This table covers 10 crystals of space group P4/mmm. Listed are density of states near the Fermi level and elastic constant C12, calculated at the PBEsol level with VASP.

| crystal | DOS within 0.2 eV of the Fermi level (states/eV per atom) | C12 (GPa) |
|---|---|---|
| RbAu3IBrCl2 | 0.3 | 45.25 |
| CaYPS | 0.0 | 65.41 |
| Hf2AlCu | 0.6 | 91.68 |
| Ba2TiTaO6 | 0.2 | 105.92 |
| Ti2TaAl5 | 0.5 | 112.82 |
| BaNbPO2 | 0.3 | 129.01 |
| NbAu3 | 0.6 | 145.64 |
| HfTaSi2 | 0.5 | 175.97 |
| TaVW2 | 0.8 | 222.11 |
| TiTa3Ru2 | 0.7 | 239.22 |

The table shows a tendency for density of states near the Fermi level to be higher where elastic constant C12 is higher. An exception: BaNbPO2 has an elastic constant C12 of 129.01 GPa against 91.68 GPa for Hf2AlCu, so the higher value, but a density of states near the Fermi level of 0.3 states/eV per atom against 0.6 states/eV per atom, which is lower.